The effective hole masses of some crystals that contain tellurium

For 9 crystals that contain tellurium, we worked out the effective hole masses. The method was PBE, and the program was Elk 10.4.9. The table shows the values. The crystal structures were relaxed with PBEsol before these calculations. The mean atomic mass follows from the formula alone. It is not a result of the calculations.

| crystal | mean atomic mass (u) | hole mass (mₑ) |
|---|---|---|
| PbTe (rock salt) | 167.40 | 0.102 |
| GeTe (R3m) | 100.11 | 0.134 |
| CdTe (zinc blende) | 120.00 | 0.154 |
| Zn3Te2Se (I-4m2) | 88.39 | 0.197 |
| BeTe (zinc blende) | 68.31 | 0.280 |
| MgCdTe2 (P-4m2) | 97.98 | 0.293 |
| MgTe (wurtzite) | 75.95 | 0.461 |
| Li2Te (antifluorite) | 47.16 | 0.461 |
| Na2Te (antifluorite) | 57.86 | 0.643 |

In the table, the effective hole mass ranges from 0.102 mₑ for PbTe to 0.643 mₑ for Na2Te. So Na2Te has the largest effective hole mass and PbTe the smallest effective hole mass. There is a trend in the table. Crystals with a higher mean atomic mass tend to have a smaller effective hole mass. The trend does not hold for CdTe and GeTe. CdTe has a mean atomic mass of 120.00 u and GeTe one of 100.11 u. Still, the effective hole mass of CdTe is larger: 0.154 mₑ against 0.134 mₑ.